This table gives calculated values of the density of states near the Fermi level, density, mean nearest-neighbour distance and formation energy for 14 crystals of space group P-3m1. All values come from PBE calculations run in VASP 6.6.1.

```
crystal   DOS within 0.2 eV of the Fermi level (states/eV per atom)  density (g/cm³)  mean nearest-neighbour distance (Å)  formation energy (eV/atom)
Hf2Ta                                                         1.341            14.16                               3.0570                      0.1791
Ni2Pd                                                         1.694             9.83                               2.5133                      0.0667
Fe3Co2Ni                                                      1.241             8.28                               2.4537                     −0.0041
CoAgAs2                                                       0.683             7.65                               2.4918                     −0.0516
Cu3AuSn4                                                      0.350             8.77                               2.6546                     −0.0723
Mg2Sb3                                                        0.342             4.88                               2.9964                     −0.1204
FePt2                                                         0.788            16.82                               2.6505                     −0.1638
Ni2IrSi6                                                      0.281             6.22                               2.3687                     −0.3990
Al3CuRh                                                       0.268             5.33                               2.4939                     −0.5850
V3CN2                                                         0.696             6.04                               2.0526                     −0.8337
Ti2CN                                                         0.427             5.08                               2.1472                     −1.1252
HfTa2N3                                                       0.370            14.59                               2.2230                     −1.1591
Zr2MoN3                                                       0.522             7.75                               2.2406                     −1.2019
Hf2TiN3                                                       0.349            11.21                               2.2141                     −1.7330
```

The highest formation energy in the table belongs to Hf2Ta and the lowest formation energy to Hf2TiN3. Crystals with a higher formation energy tend to have a larger mean nearest-neighbour distance as well. Not every pair fits. Take Fe3Co2Ni (formation energy −0.0041 eV/atom, mean nearest-neighbour distance 2.4537 Å) and FePt2 (formation energy −0.1638 eV/atom, mean nearest-neighbour distance 2.6505 Å): Fe3Co2Ni has the higher formation energy, yet its mean nearest-neighbour distance is smaller. Comparing Ni2Pd with Mg2Sb3 gives another case of this kind. Of the two, Ni2Pd has the higher formation energy (0.0667 eV/atom, compared with −0.1204 eV/atom), yet its mean nearest-neighbour distance (2.5133 Å) is smaller than that of Mg2Sb3 (2.9964 Å). If you split the table into the 5 crystals that contain nitrogen and the rest, the mean formation energy is −1.2106 eV/atom for the first group and −0.1278 eV/atom for the second. Keep in mind that PBE usually overestimates volumes a little, so the densities come out slightly low.